Calculated volume per atom, band gap and longitudinal speed of sound: crystals that contain aluminium

Calculated volume per atom, band gap and longitudinal speed of sound are given here for 9 crystals that contain aluminium. The method is PW91, and the program is VASP 6.6.1. The column of mean atomic mass needs no calculation. The formula fixes it.

| crystal | volume per atom (Å³) | band gap (eV) | longitudinal speed of sound (km/s) | mean atomic mass (u) |
|---|---|---|---|---|
| AlAs (zinc blende) | 23.52 | 1.5 | 5.804 | 50.95 |
| Nb6AlIr (Pm-3) | 17.55 | 0.0 | 5.795 | 97.08 |
| AlNi (CsCl type) | 12.09 | 0.0 | 6.574 | 42.84 |
| AlFe (CsCl type) | 11.86 | 0.0 | 7.327 | 41.41 |
| AlN (wurtzite) | 10.62 | 4.1 | 10.579 | 20.49 |
| AlN (P6_3/mmc) | 9.94 | 3.3 | 10.392 | 20.49 |
| AlN (NiAs type) | 8.61 | 4.8 | 10.982 | 20.49 |
| AlN (rock salt) | 8.42 | 4.5 | 11.563 | 20.49 |
| AlB2N3 (I-4m2) | 7.39 | 3.3 | 13.164 | 15.10 |

The longitudinal speed of sound is highest for AlB2N3 (13.164 km/s). It is lowest for Nb6AlIr (5.795 km/s). The table shows a tendency. As the longitudinal speed of sound grows, the volume per atom mostly falls. One exception is AlAs. Its longitudinal speed of sound of 5.804 km/s exceeds the 5.795 km/s of Nb6AlIr. Its volume per atom, 23.52 Å³, is nevertheless larger than the 17.55 Å³ of Nb6AlIr. Crystals that contain nitrogen number 5. Their longitudinal speed of sound averages 11.336 km/s. The rest average 6.375 km/s.